The 9 crystals that contain sulfur below are listed with their band gaps, computed by AM05 in VASP. Structures: relaxed with PBEsol prior to these calculations. Unlike the other columns, the mean atomic mass requires no calculation beyond the formula.

| crystal | band gap (eV) | mean atomic mass (u) |
|---|---|---|
| MgS (P6_3mc) | 3.47 | 28 |
| Ba2NbSiS6 (P-3m1) | 0.00 | 59 |
| Zn4PbS5 (R3m) | 0.64 | 63 |
| Cu2B2Te3S (C2) | 0.80 | 70 |
| ZnCdSeS (P3m1) | 1.25 | 72 |
| Cd4TeS3 (Cm) | 0.48 | 84 |
| Ge3Te2S (Cm) | 0.43 | 84 |
| MgPb2Se2S (Cmc2_1) | 0.99 | 105 |
| Pb4TeS3 (Cm) | 0.86 | 132 |

No crystal in the table exceeds MgS in band gap (3.47 eV), and none falls below Ba2NbSiS6 (0.00 eV). The data show no systematic dependence of band gap on mean atomic mass.